Crystals of space group R-3m that contain selenium: minimum direct gap, volume per atom and density

Below are minimum direct gap, volume per atom and density of 11 crystals of space group R-3m that contain selenium. All values come from WC calculations in SIESTA.

| crystal | minimum direct gap (eV) | volume per atom (Å³) | density (g/cm³) |
|---|---|---|---|
| Pb5Se2S3 | 0.32 | 27.3 | 7.857 |
| Pb8TeSeS6 | 0.38 | 27.4 | 7.792 |
| YTlSe2 | 1.92 | 28.2 | 6.644 |
| LiCoSe2 | 0.47 | 16.8 | 5.519 |
| AlAgSe2 | 1.25 | 22.9 | 5.315 |
| LiSbSe2 | 0.55 | 22.8 | 5.218 |
| NaSbSe2 | 0.95 | 25.8 | 4.862 |
| RbLaSe2 | 2.49 | 33.3 | 4.771 |
| NaLaSe2 | 2.58 | 28.0 | 4.749 |
| Sn2SeS3 | 0.55 | 24.3 | 4.705 |
| KLaSe2 | 2.51 | 31.6 | 4.416 |

The density is highest for Pb5Se2S3, at 7.857 g/cm³, and lowest for KLaSe2, at 4.416 g/cm³. The density and the minimum direct gap largely run against each other: a higher density usually comes with a smaller minimum direct gap. One exception is YTlSe2 compared with Sn2SeS3: its density is higher (6.644 g/cm³ against 4.705 g/cm³), but its minimum direct gap is larger (1.92 eV against 0.55 eV). The mean density is 6.785 g/cm³ for the 3 crystals that contain sulfur and 5.187 g/cm³ for the remainder. With almost equal density, 4.862 g/cm³ for NaSbSe2 and 4.771 g/cm³ for RbLaSe2, the two differ clearly in minimum direct gap: 0.95 eV against 2.49 eV. The series NaLaSe2 4.749 g/cm³, KLaSe2 4.416 g/cm³, RbLaSe2 4.771 g/cm³ varies one element down a group, and the density rises at some steps and falls at others.